Point defects in crystals that contain zinc and their calculated distance to the site's neighbours and change in volume per atom

For 18 point defects in crystals that contain zinc, the distance to the site's neighbours and change in volume per atom were computed at the MACE-MPA-0+D3(BJ) level with MACE. The results are collected in the table.

| crystal | crystal structure | defect | mean distance to neighbours (Å) | change in volume (%) |
|---|---|---|---|---|
| ZnPb3O4 | P4mm | 16.7% In | 2.1600 | -3.53 |
| ZnHgS2 | Cm | 16.7% Al | 2.2661 | -2.85 |
| Mg2ZnO3 | P-3m1 | Li-doped, cell of 54 atoms | 2.1698 | -0.68 |
| ZnCd2Te2S | P3m1 | Ga-doped, cell of 24 atoms | 2.6773 | -0.55 |
| ZnTe | zinc blende | Mo-doped, cell of 32 atoms | 2.6846 | -0.32 |
| MgZnW2O8 | P2 | Mo-doped, cell of 24 atoms | 1.9675 | -0.26 |
| LiNbZnO4 | P4_122 | Ta-doped, cell of 28 atoms | 2.0136 | -0.08 |
| MgZnO2 | P3m1 | Cu-doped, cell of 36 atoms | 2.0158 | -0.04 |
| Zn3Te2S | P3m1 | 25% Bi | 2.7118 | 0.10 |
| CaZn2P2 | C2/m | 8.33% Si, +1.5% biaxial strain in the (11-20) plane | 2.4459 | 0.33 |
| Zn2TeSe | P-4m2 | Cl-doped, cell of 32 atoms | 2.6814 | 0.39 |
| Zn3CdO4 | P3m1 | 8.33% Ga, +0.75% biaxial strain in the (0001) plane | 1.9036 | 0.66 |
| Zn5Te4Se | R3m | Ag-doped, cell of 40 atoms | 2.7186 | 0.84 |
| ZnCu2O4 | I4_1/amd | In-doped, cell of 28 atoms | 2.0873 | 1.93 |
| ZnPS3 | C2/m | Se-doped, cell of 30 atoms | 2.1847 | 2.66 |
| ZnS | wurtzite | 25% Au | 2.4309 | 3.37 |
| ZnSiP2 | I-42d | 25% Sn | 2.4873 | 4.61 |
| MgZnCdO3 | Cm | Cl-doped, cell of 24 atoms | 2.4741 | 5.90 |

No systematic connection is found between the change in volume per atom and the distance to the site's neighbours of the crystals listed.